Calculated density and volume per atom for elemental crystals

The table below lists the density and volume per atom of 11 elemental crystals, calculated with LDA in the unnamed code.

| crystal | density (g/cm³) | volume per atom (Å³) |
|---|---|---|
| Rb (Cmcm) | 1.74 | 81.64 |
| Br (diamond) | 3.49 | 38.07 |
| Sn (diamond) | 5.81 | 33.91 |
| Y (bcc) | 4.92 | 29.99 |
| Lu (hcp) | 11.17 | 26.02 |
| As (Cmcm) | 6.17 | 20.17 |
| Ag (P6/mmm) | 10.96 | 16.35 |
| W (hcp) | 19.39 | 15.74 |
| Ir (Cmcm) | 21.22 | 15.04 |
| V (P6_3/mmc) | 6.55 | 12.91 |
| Co (hcp) | 9.79 | 10.00 |

In general, the larger the volume per atom, the lower the density, although the trend is not strict. Compare Lu and V: the volume per atom is 26.02 Å³ for Lu and 12.91 Å³ for V, so Lu has the larger volume per atom. Its density, however, is higher: 11.17 g/cm³ against 6.55 g/cm³. The mean atomic mass of Lu is 175 u, that of V is 51 u. This difference outweighs the larger volume per atom of Lu, and so Lu is denser than V.